## Calculated minimum direct gap, effective electron mass and effective hole mass across crystals that contain gallium

For 10 crystals that contain gallium, the table gives the minimum direct gap, effective electron mass and effective hole mass that GPAW yields at the SCAN level. We take the crystal structures as relaxed with PBE and do not relax them again. The mean atomic mass does not come from the calculations but follows from the formula.

```
crystal            minimum direct gap (eV)  electron mass (mₑ)  mean atomic mass (u)  hole mass (mₑ)
Al3GaS6 (R3)                          2.49                0.72                 34.30           0.668
Sc2GaInO6 (R3)                        3.59                0.42                 37.04           1.835
Al5GaN6 (P31m)                        4.24                0.29                 24.06           0.643
AlGaInN3 (Cm)                         1.62                0.18                 42.26           0.518
AlGa2AsP2 (P3m1)                      1.46                0.12                 50.55           0.201
Ga4AsP3 (Cm)                          1.56                0.11                 55.84           0.183
AlGa2SbP2 (I-4m2)                     0.66                0.10                 58.36           0.170
GaIn3S6 (R3)                          0.81                0.08                 60.65           0.702
Ga3AlAs4 (Pm)                         0.67                0.05                 66.98           0.122
Ga8As7P (Cm)                          0.61                0.03                 69.58           0.087
```

At 0.72 mₑ, the effective electron mass of Al3GaS6 exceeds that of every other crystal here, and at 0.03 mₑ, the effective electron mass of Ga8As7P falls below all the rest. Crystals with a larger effective electron mass mostly have a lower mean atomic mass. An exception is Al3GaS6, whose effective electron mass of 0.72 mₑ is larger than that of Al5GaN6 (0.29 mₑ), while its mean atomic mass, 34.30 u, is higher than that of Al5GaN6, 24.06 u. Averaged over the 4 crystals that contain arsenic, the effective electron mass comes to 0.08 mₑ, against 0.30 mₑ for the rest.

Calculations of this kind do not show whether all of these crystals can be made, and some of them exist only on paper.